### Calculated Debye temperature, density and volume per atom of crystals that contain arsenic

Listed below are the Debye temperature, density and volume per atom of 10 crystals that contain arsenic. All values were calculated at the MACE-MPA-0 level, with MACE 0.3.16 used throughout.

| crystal | structure | elastic Debye temperature (K) | density (g/cm³) | volume per atom (Å³) |
|---|---|---|---|---|
| Ca4As2Se | P-6m2 | 223 | 2.524 | 36.6 |
| Li4Mg4As3P | P-43m | 441 | 2.698 | 19.5 |
| Al3BSb2As2 | Amm2 | 288 | 4.286 | 23.5 |
| Al3Ga2Sb4As | Imm2 | 261 | 4.555 | 28.5 |
| LiZnAs | half-Heusler | 338 | 4.557 | 17.9 |
| Al3In2Sb2As3 | R3m | 242 | 4.617 | 28.0 |
| Ga4SbAsP2 | Cm | 303 | 4.720 | 23.6 |
| AlGa4Sb3As2 | Imm2 | 256 | 5.013 | 27.2 |
| GaInAsN | P3m1 | 266 | 5.816 | 19.5 |
| Sr2Pd4SbAs2P | P4mm | 230 | 7.253 | 20.7 |

Crystals with a higher Debye temperature tend to have a smaller volume per atom. Not every pair fits. For Al3Ga2Sb4As the Debye temperature is 261 K and the volume per atom is 28.5 Å³. For Sr2Pd4SbAs2P they are 230 K and 20.7 Å³. The volume per atom of Al3Ga2Sb4As is larger, although its Debye temperature is higher.